# Results for crystals of space group P4_12_12: density and lattice parameter c

The 7 crystals of space group P4_12_12 in the following table were each treated with SevenNet-0 in SevenNet, and the table shows the calculated density and lattice parameter c.

```
crystal  density (g/cm³)   c (Å)
LiAlO2             2.526  6.3245
NaAlO2             2.636  7.0953
SiO2               2.165  7.1126
GeO2               3.676  7.2877
SeO2               3.770  7.3678
TeO2               5.586  7.6031
SnF2               4.494  8.5876
```

At the top of the range for density is TeO2, with 5.586 g/cm³. At the bottom is SiO2, with 2.165 g/cm³. There is a general tendency for the lattice parameter c to rise with the density: a higher density mostly goes with a larger lattice parameter c. Compare LiAlO2 with SiO2: LiAlO2 has the higher density (2.526 g/cm³ against 2.165 g/cm³) but the smaller lattice parameter c (6.3245 Å against 7.1126 Å).